Notes on crystals that contain lithium: effective electron mass and minimum direct gap

This table gives the effective electron mass and minimum direct gap of 6 crystals that contain lithium. The values are results of calculations with WC in SIESTA. A prior relaxation with PBE provided the crystal structures. The mean atomic mass depends only on the formula. It is therefore not an outcome of the calculations.

```
crystal     structure  electron mass (mₑ)  minimum direct gap (eV)  mean atomic mass (u)
Li2Nb2PbO7     I4/mmm                0.42                    2.108                    43
Li2TaNbO6         R-3                0.60                    2.851                    38
Li2Nb2CdO7     I4/mmm                0.42                    2.107                    35
SrLi2Nb2O7     I4/mmm                0.40                    1.925                    33
Li2MgNb2O7     I4/mmm                0.42                    1.994                    28
NaLiAl2O4          Pc                0.44                    4.273                    18
```

Among these crystals, the effective electron mass of Li2TaNbO6 is largest, namely 0.60 mₑ. That of SrLi2Nb2O7 is smallest, namely 0.40 mₑ. The effective electron mass and the minimum direct gap tend to rise together. Where the effective electron mass is larger, the minimum direct gap is mostly larger too. Compare Li2TaNbO6 and NaLiAl2O4. The effective electron mass of Li2TaNbO6 is larger, at 0.60 mₑ against 0.44 mₑ. Yet its minimum direct gap is smaller: 2.851 eV against 4.273 eV.